For 10 crystals of space group P6/mmm, the table gives density and volume per atom. The values come from r2SCAN calculations that I run in VASP 6.6.1. No calculation goes into the mean atomic mass. The formula fixes it.

| crystal | mean atomic mass (u) | density (g/cm³) | volume per atom (Å³) |
|---|---|---|---|
| La | 138.91 | 6.1 | 37.5 |
| Cr | 52.00 | 7.1 | 12.2 |
| WB2 | 68.49 | 13.0 | 8.8 |
| PbO2 | 79.73 | 9.7 | 13.7 |
| Ca2F | 33.05 | 1.6 | 34.1 |
| Li | 6.94 | 0.6 | 20.5 |
| Ag | 107.87 | 9.5 | 18.9 |
| Cs | 132.91 | 1.8 | 125.1 |
| Sc | 44.96 | 3.0 | 24.8 |
| Os | 190.23 | 21.8 | 14.5 |

WB2 has the smallest volume per atom, 8.8 Å³, and Cs the largest, 125.1 Å³. The volume per atom and the density mostly run against each other. A larger volume per atom usually comes with a lower density. Compare La with Li. The volume per atom is 37.5 Å³ for La and 20.5 Å³ for Li. The density is 6.1 g/cm³ and 0.6 g/cm³. So La has the larger volume per atom and yet the higher density. The higher density of La comes from its heavier atoms. They average 138.91 u, while those of Li average 6.94 u, and this more than makes up for the larger volume per atom of La. One more counterexample involves Cr and Os. For Cr the volume per atom is 12.2 Å³, and for Os it is 14.5 Å³, so Os has the larger volume per atom, but the density of Os (21.8 g/cm³) is higher than that of Cr (7.1 g/cm³). Even with the larger volume per atom, Os has the higher density. Its atoms are heavier, 190.23 u on average compared with 52.00 u for Cr, and that settles it.